**Crystals of space group Im-3m: lattice parameter a, formation energy, density and effective electron mass**

Each row is one of 8 crystals of space group Im-3m, and the columns give its lattice parameter a, formation energy, density and effective electron mass as calculated with r2SCAN using the unnamed plane-wave code.

| crystal | a (Å) | formation energy (eV/atom) | density (g/cm³) | electron mass (mₑ) |
|---|---|---|---|---|
| La3YAl4O12 | 7.52 | -3.59 | 6.3 | 0.5 |
| La3LuAl4O12 | 7.51 | -3.56 | 7.0 | 0.5 |
| LaY3Al4O12 | 7.42 | -3.54 | 5.7 | 0.5 |
| LaLu3Al4O12 | 7.38 | -3.45 | 8.0 | 0.5 |
| Ba3CaTi4O12 | 7.92 | -3.39 | 5.6 | 0.6 |
| BaCa3Ti4O12 | 7.78 | -3.38 | 4.5 | 0.6 |
| K4I3Cl | 8.38 | -1.84 | 3.2 | 0.3 |
| LiMg4B3N6 | 6.62 | -0.91 | 2.5 | 0.3 |

Compare the formation energy and density columns: a higher formation energy tends to go with a lower density. An exception is LaLu3Al4O12: its formation energy is higher than that of La3YAl4O12 (-3.45 eV/atom against -3.59 eV/atom), yet its density is higher (8.0 g/cm³ against 6.3 g/cm³). The 4 crystals that contain lanthanum have a mean density of 6.8 g/cm³, the others one of 4.0 g/cm³.